We calculated the maximum shift of a host atom, density of states near the Fermi level and defect formation energy of 12 hydrogen interstitials in crystals that contain tantalum with PBEsol as implemented in VASP, and the values are collected in the table.

| crystal | crystal structure | defect | max. shift of a host atom (Å) | DOS within 0.4 eV of the Fermi level (states/eV per atom) | defect formation energy (eV) |
|---|---|---|---|---|---|
| Ta2Nb3CN4 | Cm | H interstitial, cell of 31 atoms | 0.06 | 0.240 | 0.03 |
| Ti3TaSi4 | Pmmm | H interstitial, cell of 33 atoms | 0.33 | 0.558 | 0.61 |
| TaN | NiAs type | H interstitial, cell of 37 atoms | 0.07 | 0.258 | 1.33 |
| TaWMoSi6 | Cm | H interstitial, cell of 28 atoms | 0.13 | 0.200 | 0.60 |
| TaSiC2 | P3m1 | H interstitial, cell of 37 atoms | 0.21 | 0.293 | 0.72 |
| TaWMo4P6 | Pmm2 | H interstitial, cell of 25 atoms | 0.03 | 0.395 | 0.26 |
| Zr3TaC4 | R-3m | H interstitial, cell of 33 atoms | 0.10 | 0.235 | 0.70 |
| Ta | bcc | H interstitial, cell of 33 atoms | 0.07 | 1.210 | -0.48 |
| TaWMoP3 | P3m1 | H interstitial, cell of 25 atoms | 0.03 | 0.399 | 0.12 |
| Ti3TaAl8 | Cm | H interstitial, cell of 25 atoms | 0.07 | 0.434 | 0.10 |
| TaSi2 | P6_422 | H interstitial, cell of 28 atoms | 0.15 | 0.296 | 0.78 |
| Ba2TiTaO6 | P4/mmm | H interstitial, cell of 31 atoms | 0.50 | 0.173 | 1.69 |

A mean maximum shift of a host atom of 0.30 Å was found for the 3 crystals that contain titanium, against 0.09 Å for the others. The defect formation energy tended to be higher where the maximum shift of a host atom was larger, with some exceptions. For the H interstitial in Ti3TaSi4 and the H interstitial in TaN, the relation was reversed: the H interstitial in Ti3TaSi4 had the larger maximum shift of a host atom (0.33 Å, compared with 0.07 Å), yet its defect formation energy (0.61 eV) was lower than that of the H interstitial in TaN (1.33 eV).

All defects were neutral, and their energies refer to atoms exchanged with the pure elements.